### Band gaps: calculated values for crystals of space group P-43m

The table lists the band gaps of 6 crystals of space group P-43m, calculated with PBE+D3 in SIESTA. Structural relaxation preceded the calculations and was done with PBEsol. Unlike the calculated properties, the mean atomic mass requires nothing beyond the formula. With PBE+D3, calculated band gaps usually come out smaller than measured values.

| crystal | band gap (eV) | mean atomic mass (u) |
|---|---|---|
| GaAl3N4 | 3.422 | 25.84 |
| Mg3CdTe4 | 2.045 | 86.97 |
| Al3GaP4 | 1.618 | 34.32 |
| MgCd3Te4 | 1.252 | 108.99 |
| GaIn3P4 | 0.969 | 67.26 |
| GaB3P4 | 0.405 | 28.26 |

The table shows no clear relation between mean atomic mass and band gap. Of the crystals in the table, 3 contain phosphorus. Their mean band gap is 0.997 eV, against 2.240 eV for the remaining crystals. Of the crystals listed, GaAl3N4 has the largest band gap, 3.422 eV, and GaB3P4 has the smallest, 0.405 eV.